The table below lists the maximum zone-centre phonon frequency without LO shift, mean nearest-neighbour distance and minimum optical phonon frequency of 9 crystals of space group P4mm, which I calculated with MACE-MPA-0 in MACE. The mean atomic mass in the table is not a result of the calculations. It follows directly from the formula.

| crystal | max. phonon at Γ, no LO shift (cm⁻¹) | mean nearest-neighbour distance (Å) | mean atomic mass (u) | min. optical phonon at Γ (cm⁻¹) |
|---|---|---|---|---|
| TiAlNiRh | 342 | 2.5810 | 59.1 | 131 |
| CoNiCu2 | 249 | 2.4859 | 61.2 | 125 |
| TiCo2Pd | 224 | 2.5345 | 68.0 | 103 |
| LiZnFe2As2 | 387 | 2.4372 | 55.6 | 101 |
| Zr2HfVN4 | 593 | 2.1692 | 58.5 | 91 |
| TaAl3Ag2 | 266 | 2.8197 | 79.6 | 47 |
| Mn2Pt3Ir3B2 | 734 | 2.2162 | 129.3 | 41 |
| Ta2Pt3Ir3B2 | 697 | 2.2073 | 154.5 | −55 |
| BaSrPb2O6 | 591 | 2.2885 | 73.5 | −74 |

On the whole, crystals with a larger mean nearest-neighbour distance have a lower maximum zone-centre phonon frequency without LO shift, though the rule is not strict. I would point to TiAlNiRh and CoNiCu2 as a case that goes against this. Although TiAlNiRh has the larger mean nearest-neighbour distance (2.5810 Å, compared with 2.4859 Å), its maximum zone-centre phonon frequency without LO shift (342 cm⁻¹) is higher than that of CoNiCu2 (249 cm⁻¹). Another exception I want to point out is TaAl3Ag2 against TiCo2Pd: TaAl3Ag2 has the larger mean nearest-neighbour distance (2.8197 Å versus 2.5345 Å), but its maximum zone-centre phonon frequency without LO shift of 266 cm⁻¹ is higher than the 224 cm⁻¹ of TiCo2Pd. The mean nearest-neighbour distance ranges from 2.1692 Å for Zr2HfVN4 up to 2.8197 Å for TaAl3Ag2. Keep in mind how I read this table: any negative phonon frequency is an imaginary one, so the structure it belongs to is not stable in this form.